Films that contain carbon: work function and density of states near the Fermi level

Listed here are 11 films that contain carbon with their work function and density of states near the Fermi level, as calculated with PBEsol in GPAW.

| crystal | crystal structure | film | work function (eV) | DOS within 0.2 eV of the Fermi level (states/eV per atom) |
|---|---|---|---|---|
| Co2C(100) | Pnnm | 10.7 Å | 4.79 | 1.192 |
| Hf4CN(010) | Cmmm | 3.8 Å | 3.73 | 0.918 |
| Nb2C(10-10) | CdI2 type | 8.1 Å | 3.35 | 0.879 |
| HfTiSiC(100) | Pmn2_1 | 9.1 Å | 3.37 | 0.684 |
| WMoC(001) | P2_12_12 | 6.0 Å | 4.46 | 0.678 |
| VC(11-20) | WC type | 5.6 Å | 3.75 | 0.580 |
| ZrVWC2(11-20) | R3m | 4.6 Å | 3.52 | 0.546 |
| W2SiC(11-20) | P-6m2 | 10.4 Å | 4.56 | 0.461 |
| WMo4C5(010) | Amm2 | 14.5 Å | 4.30 | 0.361 |
| TaC(110) | rock salt | 15.7 Å | 4.17 | 0.340 |
| Ti3CN2(001) | Immm | 4.5 Å | 3.20 | 0.323 |

No crystal here exceeds the density of states near the Fermi level of Co2C(100), which is 1.192 states/eV per atom, and none falls below that of Ti3CN2(001), which is 0.323 states/eV per atom. In this table the density of states near the Fermi level and the work function show no clear relation. Compare HfTiSiC(100) and WMoC(001): similar density of states near the Fermi level, 0.684 states/eV per atom and 0.678 states/eV per atom, but distinctly different work function, 3.37 eV and 4.46 eV.